# Table of maximum zone-centre phonon frequency without LO shift, elastic constant C12 and mean nearest-neighbour distance for crystals that contain calcium

This table contains 10 crystals that contain calcium. Their maximum zone-centre phonon frequency without LO shift, elastic constant C12 and mean nearest-neighbour distance were computed with SevenNet-l3i5 in SevenNet 0.13.0.

| crystal | max. phonon at Γ, no LO shift (cm⁻¹) | C12 (GPa) | mean nearest-neighbour distance (Å) |
|---|---|---|---|
| CaTaO3 (cubic perovskite) | 635.33 | 98.97 | 2.18 |
| Ca2NbAlO6 (Fm-3m) | 863.81 | 115.41 | 2.07 |
| Ca2TiVO6 (P4/mmm) | 673.16 | 150.88 | 2.09 |
| CaSc2TiO6 (R3) | 647.96 | 134.31 | 2.03 |
| Ca6GeSnO2 (P4/mmm) | 304.40 | 31.69 | 2.59 |
| CaAg2P2 (I4/mmm) | 367.21 | 41.04 | 2.57 |
| CaPbF4 (R-3m) | 308.84 | 49.84 | 2.42 |
| Ca4ZrO6 (R-3c) | 652.64 | 68.34 | 2.20 |
| CaZnCd2O4 (P3m1) | 501.32 | 78.60 | 2.14 |
| Ca2TiMnO6 (Fm-3m) | 801.98 | 107.22 | 2.06 |

- The highest elastic constant C12 in the table is found for Ca2TiVO6 (150.88 GPa), the lowest for Ca6GeSnO2 (31.69 GPa).
- A general tendency is observed for the mean nearest-neighbour distance to fall as the elastic constant C12 rises.
- One departure is seen for Ca2TiVO6, whose elastic constant C12 of 150.88 GPa is higher than the 107.22 GPa of Ca2TiMnO6, while its mean nearest-neighbour distance of 2.09 Å is larger than the 2.06 Å of Ca2TiMnO6.
- A mean elastic constant C12 of 130.80 GPa is found for the 3 crystals that contain titanium. The others average 69.13 GPa.